Crystals of space group P3m1 that contain nitrogen: calculated lattice parameter a and basal-plane Drude plasma energy

The values in this table were calculated, not taken from elsewhere: lattice parameter a and basal-plane Drude plasma energy for 7 crystals of space group P3m1 that contain nitrogen, from PBEsol runs in VASP 6.6.1.

```
crystal,a (Å),basal-plane Drude plasma energy (eV)
Nb2WCN2,2.92,2.3
Ga2InAsN2,3.55,2.7
Ga3AsN2,3.42,3.2
NbVN2,3.07,3.2
VW2CN2,2.84,4.4
RuWN2,2.84,4.6
TaWMoN3,2.88,5.8
```

There was a general tendency for a higher basal-plane Drude plasma energy to go with a smaller lattice parameter a. This did not hold for Ga3AsN2 compared with Nb2WCN2. With a higher basal-plane Drude plasma energy of 3.2 eV against 2.3 eV, Ga3AsN2 still had a larger lattice parameter a, 3.42 Å against 2.92 Å. The 4 crystals that contain tungsten had a mean basal-plane Drude plasma energy of 4.3 eV, against 3.0 eV for the rest. Of all the crystals in the table, TaWMoN3 came out with the highest basal-plane Drude plasma energy, 5.8 eV, while Nb2WCN2 came out with the lowest basal-plane Drude plasma energy, 2.3 eV.